In the table that follows, each of 9 crystals that contain lead is listed with its effective hole mass and band gap, as calculated in Quantum ESPRESSO with PBEsol. The calculations were done on structures relaxed beforehand with a separate method, PBE.

```
crystal     structure  hole mass (mₑ)  band gap (eV)
ZnPbTeSe         P3m1            0.49           0.58
BaSrSnPbO6       P3m1            2.41           1.57
ZrTiPb2O6        P4mm            0.56           1.80
SrLa4PbO8        Amm2            2.76           2.93
ZrPbSeO2       P4/mmm            0.18           0.96
HfSi4PbN8          P1            1.16           0.90
Zn4PbS5         I-4m2            0.38           1.22
Zn5PbSe3S3       P3m1            0.46           0.70
Pb2SeS          Fd-3m            0.13           0.35
```

The effective hole mass ranges from 0.13 mₑ for Pb2SeS up to 2.76 mₑ for SrLa4PbO8. Broadly speaking, the crystals with a larger effective hole mass are also those with a larger band gap, though the link is a tendency rather than a rule.

ZnPbTeSe and ZrPbSeO2 go against this tendency. ZnPbTeSe has the larger effective hole mass (0.49 mₑ against 0.18 mₑ), yet its band gap is smaller: 0.58 eV against 0.96 eV. The 4 crystals that contain selenium have a mean effective hole mass of 0.32 mₑ, while the others average 1.45 mₑ.